# Point defects in crystals that contain germanium: distance to the site's neighbours and density of states near the Fermi level

The values of distance to the site's neighbours and density of states near the Fermi level in the table come from PBEsol calculations in VASP 6.6.1 on 8 point defects in crystals that contain germanium.

```
crystal   crystal structure                      defect  mean distance to neighbours (Å)  DOS within 0.4 eV of the Fermi level (states/eV per atom)
GeSn                   R-3m                     7.14% P                           2.5686                                                      0.123
Ca2GeSn                Amm2                    12.5% In                           2.7443                                                      0.438
Mo3Ge                 Pm-3n                      25% Al                           2.7500                                                      0.493
PdGe                   Pnma  Al-doped, cell of 32 atoms                           2.6436                                                      0.272
Si5GeSn2                R3m                       5% Ga                           2.5562                                                      0.106
Si2Ge2C                 R3m                      25% Ga                           1.9909                                                      0.208
Ti3GeC2            P6_3/mmc                    16.7% Zr                           2.2077                                                      0.299
Hf8Al3Ge               P422  Ga-doped, cell of 24 atoms                           2.7862                                                      0.831
```

The distance to the site's neighbours reaches its maximum for Ga-doped Hf8Al3Ge (2.7862 Å) and its minimum for Si2Ge2C with 25% Ga (1.9909 Å). Crystals with a higher density of states near the Fermi level mostly have a larger distance to the site's neighbours as well. Si2Ge2C with 25% Ga and Si5GeSn2 with 5% Ga run against this tendency: Si2Ge2C with 25% Ga has the higher density of states near the Fermi level of the two (0.208 states/eV per atom against 0.106 states/eV per atom), yet its distance to the site's neighbours, 1.9909 Å, is smaller than that of Si5GeSn2 with 5% Ga, 2.5562 Å.